Crystals that contain boron and their calculated effective hole masses

The table gives the effective hole masses calculated for 6 crystals that contain boron. The calculations were performed with CP2K at the LDA level. Prior to these calculations, all structures were relaxed at the PBE+D3(BJ) level. No calculation is involved in the mean atomic mass, which is fixed by the formula of each compound.

| crystal | mean atomic mass (u) | hole mass (mₑ) |
|---|---|---|
| B4PN3 (Pmm2) | 14.5 | 0.4 |
| ScB7N8 (Amm2) | 14.5 | 4.9 |
| AlB5As6 (Amm2) | 44.2 | 0.5 |
| AlB5P6 (Amm2) | 22.2 | 0.5 |
| AlBN2 (R3) | 16.5 | 1.4 |
| ScBN2 (R3) | 20.9 | 1.6 |

For the crystals in the table, the effective hole mass gives no clear indication of the mean atomic mass. The effective hole mass ranges from 0.4 mₑ for B4PN3 to 4.9 mₑ for ScB7N8. The 3 crystals that contain aluminium have a mean effective hole mass of 0.8 mₑ, compared with 2.3 mₑ for the others.